## Table of volume per atom, formation energy and density for crystals that contain barium

For 6 crystals that contain barium, the table gives the volume per atom, formation energy and density as calculated in VASP at the PBE level. Mean atomic masses need no calculation of the kind above. They are read off the chemical formula.

| crystal | volume per atom (Å³) | mean atomic mass (u) | formation energy (eV/atom) | density (g/cm³) |
|---|---|---|---|---|
| BaNaZrBiO6 (P4/nmm) | 14.873 | 55.65 | -2.20 | 6.21 |
| Ba3CdSb2O9 (P-3m1) | 15.100 | 60.79 | -2.02 | 6.69 |
| Ba2NbBiO6 (Amm2) | 17.581 | 67.25 | -2.41 | 6.35 |
| BaZrSe3 (P6_3/mmc) | 29.239 | 93.09 | -1.61 | 5.29 |
| BaHg2SnSe4 (I222) | 30.868 | 121.64 | -0.69 | 6.54 |
| Ba8Bi2AsP (Amm2) | 42.439 | 135.21 | -0.75 | 5.29 |

The formation energy and the mean atomic mass tend to rise together: a higher formation energy usually comes with a higher mean atomic mass. BaNaZrBiO6 and Ba2NbBiO6 run counter to this tendency. The formation energy of BaNaZrBiO6 (-2.20 eV/atom) exceeds that of Ba2NbBiO6 (-2.41 eV/atom), whereas the mean atomic mass of BaNaZrBiO6 (55.65 u) is lower than that of Ba2NbBiO6 (67.25 u).